# Memo on band gaps of crystals of two elements

I ran HSE06@PBE calculations in GPAW 26.7.0 for 9 crystals of two elements and collected their band gaps in the table below. The crystal structures were relaxed beforehand with r2SCAN+D3(BJ). Unlike the calculated columns, the mean atomic mass needs nothing beyond the formula.

<table>
<tr><th>crystal</th><th>structure</th><th>mean atomic mass (u)</th><th>band gap (eV)</th></tr>
<tr><td>HSe</td><td>P4_12_12</td><td>39.99</td><td>3.3</td></tr>
<tr><td>BeBr2</td><td>Ibam</td><td>56.27</td><td>6.5</td></tr>
<tr><td>GeSe2</td><td>C2/c</td><td>76.86</td><td>1.9</td></tr>
<tr><td>ZrBr4</td><td>P2/c</td><td>82.17</td><td>4.2</td></tr>
<tr><td>SnSe2</td><td>CdI2 type</td><td>92.22</td><td>1.2</td></tr>
<tr><td>GaTe</td><td>R3m</td><td>98.66</td><td>0.9</td></tr>
<tr><td>SeI</td><td>Aea2</td><td>102.94</td><td>1.7</td></tr>
<tr><td>TeI2</td><td>rutile</td><td>127.13</td><td>1.4</td></tr>
<tr><td>Bi2Se3</td><td>R-3m</td><td>130.97</td><td>0.8</td></tr>
</table>

Sorting the table by mean atomic mass puts most crystals in roughly the reverse order by band gap, so a higher mean atomic mass usually means a smaller band gap. One exception is SeI: its mean atomic mass is higher than that of SnSe2 (102.94 u against 92.22 u), yet its band gap is larger (1.7 eV against 1.2 eV). I find the largest band gap for BeBr2, 6.5 eV, and the smallest band gap for Bi2Se3, 0.8 eV.